**Mean nearest-neighbour distance, density of states near the Fermi level and maximum atomic spin moment of films that contain nickel: calculated values**

The table lists the calculated mean nearest-neighbour distance, density of states near the Fermi level and maximum atomic spin moment of 9 films that contain nickel, obtained at the PBEsol level with VASP.

```
crystal         crystal structure                     film  mean nearest-neighbour distance (Å)  DOS within 0.2 eV of the Fermi level (states/eV per atom)  max. spin moment of an atom (μB)
FeCoNi(0001)                    –  12 Å, Fe at the surface                                 2.45                                                      1.446                             2.348
AlCo2Ni(100)               I4/mmm                    3.5 Å                                 2.35                                                      1.044                             1.466
MnNiSb(110)          half-Heusler                    6.2 Å                                 2.47                                                      0.394                             3.752
Co3Ni(110)                 P4/mmm                    5.2 Å                                 2.41                                                      1.477                             1.844
MnInNi2(110)              Heusler                    8.4 Å                                 2.49                                                      0.679                             3.724
FeCoNi2B2(110)               Fmm2                    5.4 Å                                 2.01                                                      0.947                             2.501
NiCu(001)                    C2/m                    8.5 Å                                 2.43                                                      1.241                             0.331
Fe3Ni2(110)                  C2/m                    3.7 Å                                 2.30                                                      1.085                             2.762
Ni3Pd(110)                   Pmmm                    6.2 Å                                 2.44                                                      1.817                             0.785
```

The maximum atomic spin moment ranged from 0.331 μB for NiCu(001) to 3.752 μB for MnNiSb(110). Where the maximum atomic spin moment was larger, the density of states near the Fermi level was usually lower. The tendency did not hold for FeCoNi(0001) and AlCo2Ni(100). Although FeCoNi(0001) had the larger maximum atomic spin moment, 2.348 μB against 1.466 μB, its density of states near the Fermi level was higher (1.446 states/eV per atom against 1.044 states/eV per atom).